The ionisation energy, surface energy, band gap and mean nearest-neighbour distance of films with (11-20) faces

We look at 10 films with (11-20) faces in this table. The columns hold the ionisation energy, surface energy, band gap and mean nearest-neighbour distance. Every value was calculated with the unnamed plane-wave code using PBEsol.

```
crystal           crystal structure    film  ionisation energy (eV)  surface energy (J/m²)  band gap (eV)  mean nearest-neighbour distance (Å)
K4PdPt(11-20)                  R-3m   5.4 Å                   2.758                   0.22            1.0                                3.116
Ga2SbAs(11-20)                  R3m   8.3 Å                   4.733                   0.55            0.7                                2.491
MgZnO2(11-20)                  R-3m   6.0 Å                   4.911                   1.87            0.9                                1.994
SnPb3O6(11-20)                  R-3   5.9 Å                   5.014                   0.55            1.1                                2.090
In5Sb2P3(11-20)                 R3m   4.3 Å                   5.135                   0.41            1.4                                2.576
In4AsP3(11-20)                 P3m1   4.2 Å                   5.524                   0.50            1.9                                2.496
ZnCd2HgO4(11-20)               P3m1   5.2 Å                   5.700                   0.60            1.0                                1.999
Zn4Se3S(11-20)                  R3m   5.9 Å                   5.743                   0.46            2.0                                2.347
KClO3(11-20)                    R3m  14.3 Å                   6.407                   0.13            5.2                                1.757
GaBiTeO6(11-20)                P312   7.8 Å                   7.131                   1.12            2.0                                1.934
```

Which crystal has the largest band gap? It is KClO3(11-20), at 5.2 eV. The smallest belongs to Ga2SbAs(11-20), at 0.7 eV. There is a trend here. As the ionisation energy goes up, the band gap tends to go up too. Expect some exceptions. Not every pair follows the trend. For ZnCd2HgO4(11-20) the ionisation energy is 5.700 eV and the band gap is 1.0 eV. For In5Sb2P3(11-20) they are 5.135 eV and 1.4 eV. So ZnCd2HgO4(11-20) has the higher ionisation energy, but its band gap is smaller.